Results for crystals that contain selenium: density, shear modulus, volume per atom and transverse speed of sound

Each of the 10 crystals that contain selenium in the table was calculated with Stillinger-Weber in LAMMPS 22 Jul 2025, and the columns give the resulting density, shear modulus, volume per atom and transverse speed of sound.

| crystal | density (g/cm³) | shear modulus (GPa) | volume per atom (Å³) | transverse speed of sound (km/s) |
|---|---|---|---|---|
| Cd8Te4SeS3 (P3m1) | 5.6 | 26 | 29.529 | 2.148 |
| ZnCd3HgSe5 (Cc) | 6.2 | 28 | 26.730 | 2.137 |
| ZnCd3Se4 (P2_1) | 5.7 | 31 | 26.379 | 2.353 |
| Cd3Hg3Se5S (P3m1) | 6.9 | 26 | 27.408 | 1.928 |
| Hg4TeSeS2 (Pm) | 8.0 | 19 | 27.763 | 1.542 |
| Hg4Te2SeS (P3m1) | 8.1 | 16 | 29.913 | 1.416 |
| Cd7Se2S5 (I-4m2) | 5.1 | 38 | 25.626 | 2.733 |
| Zn6Te5Se (C2) | 5.6 | 24 | 27.361 | 2.054 |
| Cd4HgTe4Se (Imm2) | 6.3 | 20 | 32.658 | 1.767 |
| Zn2Cd2TeSe2S (P2) | 5.4 | 31 | 25.857 | 2.393 |

Most crystals with a higher transverse speed of sound also show a higher shear modulus, although the pattern is not strict. Compare Cd8Te4SeS3 and ZnCd3HgSe5: the transverse speed of sound is 2.148 km/s for Cd8Te4SeS3 and 2.137 km/s for ZnCd3HgSe5, yet the shear modulus of Cd8Te4SeS3, 26 GPa, is lower than that of ZnCd3HgSe5, 28 GPa.